Calculated values of band gap and formation energy for 12 crystals that contain selenium follow. Method: r2SCAN. Program: GPAW 26.7.0. Caveat: makeability is not tested here, and some of these crystals exist only on paper.

```
crystal      structure  band gap (eV)  formation energy (eV/atom)
AlGaSe2         I4/mcm           0.32                      -0.683
MgPbSe2         P6_3mc           1.51                      -0.922
Na3AsSe3           R3c           1.99                      -0.942
ZnIn2TeSe3          Cm           1.10                      -0.686
Ga3AuAs2Se2      P-4m2           0.00                      -0.404
InAg2BSe4          I-4           0.92                      -0.324
TiSnSe4           Cmmm           0.00                      -0.671
Cd3Te2Se          Imm2           0.98                      -0.620
Mn2GaAgSe4       I-42m           0.81                      -0.714
HfSn3Se8         Pm-3m           0.00                      -0.255
Cs2Se             Fdd2           2.29                      -1.217
GeSeS               C2           0.00                      -0.200
```

Where the band gap is larger, the formation energy is usually lower. InAg2BSe4 has a larger band gap than TiSnSe4 (0.92 eV against 0.00 eV). Its formation energy is nevertheless higher: -0.324 eV/atom against -0.671 eV/atom.